Calculated volume per atom, density of states near the Fermi level and formation energy of crystals that contain nickel

The table lists volume per atom, density of states near the Fermi level and formation energy for 15 crystals that contain nickel. All values were obtained from r2SCAN calculations in VASP 6.6.1.

| crystal | structure | volume per atom (Å³) | DOS within 0.2 eV of the Fermi level (states/eV per atom) | formation energy (eV/atom) |
|---|---|---|---|---|
| Ni3Cu3Sb2 | Pmm2 | 13.4 | 0.50 | -0.0093 |
| Co6NiPt | Pmm2 | 11.4 | 0.80 | -0.0353 |
| NiPtW2 | Pmm2 | 14.3 | 0.65 | -0.0548 |
| Ni2PdSn | Heusler | 13.8 | 0.56 | -0.2030 |
| CoNi2Pd3Si3 | P3m1 | 14.0 | 0.39 | -0.2227 |
| Al2Ni | C2/m | 13.2 | 0.37 | -0.2914 |
| LaNi3B2 | P6/mmm | 11.7 | 0.69 | -0.3219 |
| Zr6In2Ni | P-62m | 21.6 | 1.18 | -0.3300 |
| TaNi3 | Pmmn | 12.0 | 0.59 | -0.3307 |
| NiSe | R3m | 15.8 | 0.51 | -0.3430 |
| Ni3PtSiGe3 | Pm | 13.8 | 0.31 | -0.3736 |
| Al4Co2Ni | Cm | 12.2 | 0.37 | -0.4492 |
| KNi2Se2 | I4/mmm | 20.0 | 1.10 | -0.6081 |
| Al4Ni2RhIr | Pmm2 | 12.6 | 0.39 | -0.8884 |
| Sr3Ni2O5 | Immm | 13.6 | 0.24 | -2.2694 |

We see no systematic dependence of volume per atom on density of states near the Fermi level here. We find the smallest volume per atom for Co6NiPt, 11.4 Å³, and the largest for Zr6In2Ni, 21.6 Å³. Whether each of these crystals can be synthesised is not settled by such calculations. Some of them exist only on paper.